Computed net spin moment per atom and volume per atom for crystals that contain chromium

The table lists the net spin moment per atom and volume per atom of 8 crystals that contain chromium, which we calculate with vdW-DF-cx in SIESTA. We take the mean atomic mass from the formula, so it does not depend on the calculations.

| crystal | structure | mean atomic mass (u) | net moment per atom (μB) | volume per atom (Å³) |
|---|---|---|---|---|
| CrSbO3 | R3c | 44.35 | 0.00 | 11.6 |
| CrCoO3 | R3c | 31.79 | 0.00 | 9.0 |
| CrFeO3 | R3c | 31.17 | 0.00 | 9.6 |
| CrRuO3 | R3c | 40.21 | 0.00 | 9.8 |
| Cr4Te3Se | P4mm | 83.72 | 0.17 | 21.0 |
| Mn2CrO4 | C2/c | 32.27 | 0.28 | 10.6 |
| NaCrS2 | R-3m | 34.78 | 0.75 | 17.7 |
| CrSBr | Pmmn | 54.65 | 1.00 | 21.4 |

Of all crystals listed, CrSBr shows the largest volume per atom, at 21.4 Å³, while CrCoO3 shows the smallest, at 9.0 Å³. Crystals with a higher mean atomic mass tend to have a larger volume per atom as well, although the trend is not strict. Compared with NaCrS2, CrSbO3 has a higher mean atomic mass (44.35 u against 34.78 u) but a smaller volume per atom (11.6 Å³ against 17.7 Å³), contrary to the trend.